The change in volume per atom and distance to the site's neighbours of arsenic-doped crystals that contain silicon

The table below lists the change in volume per atom and distance to the site's neighbours of 9 arsenic-doped crystals that contain silicon. All values were calculated with MACE-MPA-0+D3(BJ) in MACE 0.3.16.

| crystal | crystal structure | defect | change in volume (%) | mean distance to neighbours (Å) |
|---|---|---|---|---|
| Si6GeC5 | R3 | As-doped, cell of 48 atoms | −0.138 | 2.26 |
| SiGe | R-3m | As-doped, cell of 28 atoms | 0.011 | 2.46 |
| Si2GeC | I-42d | As-doped, cell of 32 atoms | 0.015 | 2.39 |
| Mg2Si | antifluorite | As-doped, cell of 24 atoms | 0.058 | 2.77 |
| BaSi2 | Pnma | As-doped, cell of 24 atoms | 0.103 | 2.49 |
| SrSi2 | P4_132 | As-doped, cell of 24 atoms | 0.922 | 2.51 |
| SiS2 | Ibam | As-doped, cell of 36 atoms | 1.119 | 2.34 |
| SiSnS4 | P-4m2 | As-doped, cell of 24 atoms | 1.567 | 2.37 |
| Si4SnC5 | R3m | As-doped, cell of 30 atoms | 5.095 | 2.26 |

The distance to the site's neighbours does not follow the change in volume per atom in any clear way for these crystals. The change in volume per atom runs from −0.138 % for As-doped Si6GeC5 up to 5.095 % for As-doped Si4SnC5.